Below are lattice parameters a of 13 crystals of space group Pmn2_1 that contain germanium. We calculated them with CP2K at the LDA level. The column for mean atomic mass comes from the formula alone.

| crystal | mean atomic mass (u) | a (Å) |
|---|---|---|
| Ge7Sn | 78.4 | 4.02 |
| SiGe7 | 67.1 | 3.92 |
| SiGe3 | 61.5 | 3.90 |
| Si3Ge | 39.2 | 3.85 |
| ZrNiGe2 | 73.8 | 3.84 |
| GeSn2C | 80.5 | 3.83 |
| Zr2SiGe | 70.8 | 3.79 |
| Ge7C | 65.1 | 3.76 |
| SnGeSiC | 57.9 | 3.68 |
| Ni4SiGe3 | 60.1 | 3.38 |
| GeSnO4 | 42.6 | 3.04 |
| TiGeO4 | 30.7 | 2.88 |
| SiGeO4 | 27.5 | 2.76 |

- The largest lattice parameter a in the table belongs to Ge7Sn, at 4.02 Å. The smallest belongs to SiGeO4, at 2.76 Å.
- Crystals with a larger lattice parameter a mostly have a higher mean atomic mass as well.
- Compare SiGe7 (lattice parameter a 3.92 Å, mean atomic mass 67.1 u) with GeSn2C (lattice parameter a 3.83 Å, mean atomic mass 80.5 u). Here the crystal with the larger lattice parameter a has the lower mean atomic mass.
- Si3Ge has a lattice parameter a of 3.85 Å and GeSn2C one of 3.83 Å. Their mean atomic mass values, 39.2 u and 80.5 u, lie well apart.
- Among the entries, 3 contain oxygen. Their lattice parameter a averages 2.89 Å, while the other crystals average 3.80 Å.